## Calculated maximum gap near the Fermi level and defect formation energy for point defects in crystals that contain sodium

We run r2SCAN calculations in GPAW on 13 point defects in crystals that contain sodium and collect their maximum gap near the Fermi level and defect formation energy in the table below.

```json
[
  {"crystal": "NaAgSe", "crystal structure": "P4/nmm", "defect": "Ag-on-Na antisite, cell of 24 atoms", "max. gap near the Fermi level (eV)": 0.37, "defect formation energy (eV)": 1.71},
  {"crystal": "NaPSe2", "crystal structure": "C2/m", "defect": "Se vacancy (5-fold site), cell of 31 atoms", "max. gap near the Fermi level (eV)": 0.65, "defect formation energy (eV)": 1.93},
  {"crystal": "Na3BiSe4", "crystal structure": "I-43m", "defect": "Se-on-Bi antisite, cell of 32 atoms", "max. gap near the Fermi level (eV)": 0.95, "defect formation energy (eV)": 1.38},
  {"crystal": "Na3BiO4", "crystal structure": "P2/c", "defect": "O vacancy (4-fold site), cell of 31 atoms", "max. gap near the Fermi level (eV)": 1.05, "defect formation energy (eV)": 2.68},
  {"crystal": "NaGaSe2", "crystal structure": "I4/mcm", "defect": "Se vacancy, cell of 31 atoms", "max. gap near the Fermi level (eV)": 1.62, "defect formation energy (eV)": 2.83},
  {"crystal": "NaHS", "crystal structure": "P2_1/m", "defect": "H interstitial, cell of 37 atoms", "max. gap near the Fermi level (eV)": 2.15, "defect formation energy (eV)": 2.06},
  {"crystal": "Na6AsPS8", "crystal structure": "P-4", "defect": "Na vacancy (site 3 of 4), cell of 31 atoms", "max. gap near the Fermi level (eV)": 2.20, "defect formation energy (eV)": 3.30},
  {"crystal": "NaLi3S2", "crystal structure": "Fd-3m", "defect": "S interstitial, cell of 25 atoms", "max. gap near the Fermi level (eV)": 2.20, "defect formation energy (eV)": 2.79},
  {"crystal": "NaH2N", "crystal structure": "Fddd", "defect": "Na interstitial, cell of 33 atoms", "max. gap near the Fermi level (eV)": 2.20, "defect formation energy (eV)": 0.97},
  {"crystal": "NaHO", "crystal structure": "P2_1/m", "defect": "H vacancy, cell of 23 atoms", "max. gap near the Fermi level (eV)": 2.35, "defect formation energy (eV)": 2.66},
  {"crystal": "Na2TaNbO6", "crystal structure": "C2", "defect": "Nb interstitial, cell of 31 atoms", "max. gap near the Fermi level (eV)": 2.61, "defect formation energy (eV)": 3.17},
  {"crystal": "NaYS2", "crystal structure": "R-3m", "defect": "Y vacancy, cell of 27 atoms", "max. gap near the Fermi level (eV)": 2.63, "defect formation energy (eV)": 10.74},
  {"crystal": "Na3BrCl2", "crystal structure": "I4/mmm", "defect": "Na vacancy (next to 4 Br and 2 Cl), cell of 29 atoms", "max. gap near the Fermi level (eV)": 5.48, "defect formation energy (eV)": 4.98}
]
```

The Y vacancy in NaYS2 has the highest defect formation energy in the table, 10.74 eV, and the Na interstitial in NaH2N has the lowest, 0.97 eV. If we compare any two crystals, the one with the higher defect formation energy most often has the larger maximum gap near the Fermi level as well. The O vacancy in Na3BiO4 breaks this: its defect formation energy is 2.68 eV against 0.97 eV for the Na interstitial in NaH2N, so it has the higher defect formation energy, yet its maximum gap near the Fermi level of 1.05 eV is smaller than the 2.20 eV of the Na interstitial in NaH2N. Among these crystals, 4 contain sulfur. Their defect formation energy averages 4.72 eV, compared with 2.48 eV for the others.